### Lead-doped crystals: maximum gap near the Fermi level and maximum atomic spin moment

Using mBJ in VASP 6.6.1, we obtain the maximum gap near the Fermi level and maximum atomic spin moment of 7 lead-doped crystals. The table below lists the results. A relaxation with PBE provides the crystal structures used here.

```
crystal    crystal structure                      defect  max. gap near the Fermi level (eV)  max. spin moment of an atom (μB)
ScPO4                    I-4  Pb-doped, cell of 24 atoms                                4.08                              0.18
Al3GaO6                   R3  Pb-doped, cell of 40 atoms                                2.70                              0.26
AlN                rock salt  Pb-doped, cell of 54 atoms                                2.59                              0.32
LiSn2BiO6                 R3  Pb-doped, cell of 40 atoms                                2.48                              0.18
AlGaO3                   R-3  Pb-doped, cell of 40 atoms                                2.18                              0.25
AlGa2InO6                 R3  Pb-doped, cell of 40 atoms                                1.76                              0.27
GaAlN2                  P3m1  Pb-doped, cell of 36 atoms                                1.71                              0.23
```

In this table, the maximum gap near the Fermi level does not follow the maximum atomic spin moment in any clear way. Of the crystals in the table, 4 contain gallium. Their mean maximum gap near the Fermi level is 2.09 eV, that of the others 3.05 eV.